Mean nearest-neighbour distance and formation energy of crystals of space group P3m1, calculated values

The following table reports calculated mean nearest-neighbour distance and formation energy for 11 crystals of space group P3m1. The calculations were made with PBE, and SIESTA was used throughout.

| crystal | mean nearest-neighbour distance (Å) | formation energy (eV/atom) |
|---|---|---|
| La2YScO6 | 2.2999 | -3.4370 |
| CrMoN2 | 2.0810 | -0.6190 |
| MgZn4Cd3O8 | 2.0249 | -1.5232 |
| Zn2SnO3 | 2.0532 | -1.3298 |
| AlGaSiO | 2.0968 | -0.5056 |
| GaBSbAs | 2.3516 | 0.2089 |
| Zn4SiGeO8 | 1.8407 | -1.7851 |
| Al3CoAg | 2.4964 | -0.2747 |
| TaMoN | 2.1491 | -0.5785 |
| Ge3Sn2Pb4C3 | 2.5566 | 0.8360 |
| Zn2GeO3 | 2.0267 | -1.2846 |

A tendency is apparent: the mean nearest-neighbour distance is mostly larger in those crystals where the formation energy is higher. An exception is found in Zn2GeO3 and La2YScO6. The formation energy of Zn2GeO3 is higher (-1.2846 eV/atom against -3.4370 eV/atom), but its mean nearest-neighbour distance, at 2.0267 Å, is smaller than that of La2YScO6, at 2.2999 Å. The mean nearest-neighbour distance ranges from 1.8407 Å for Zn4SiGeO8 to 2.5566 Å for Ge3Sn2Pb4C3.